The following table contains calculated volume per atom and density for 7 crystals of space group Amm2. The calculations were done with rev-vdW-DF2 in Quantum ESPRESSO. I derived the mean atomic mass from the chemical formula, not from the calculations.

```
crystal  volume per atom (Å³)  density (g/cm³)  mean atomic mass (u)
AlB5P6                   17.2              2.2                  22.2
SnPbSbF                  26.6              7.3                 116.7
AlCuSe2                  20.4              5.1                  62.1
AlB7N8                    9.4              2.4                  13.4
Sn2TeSe                  29.5              6.2                 111.0
B7SbN8                   10.2              3.2                  19.3
MgGe3O4                  14.7              4.3                  38.3
```

Crystals with a higher density tend to have a higher mean atomic mass as well, although the trend is not without exceptions. This does not hold for AlB7N8 and AlB5P6. Although the density of AlB7N8 is higher (2.4 g/cm³ compared with 2.2 g/cm³), its mean atomic mass of 13.4 u is lower than the 22.2 u of AlB5P6. Each atom of AlB5P6 takes up more room than an atom of AlB7N8 (17.2 Å³ against 9.4 Å³). That is why AlB5P6 is the less dense crystal, despite its heavier atoms.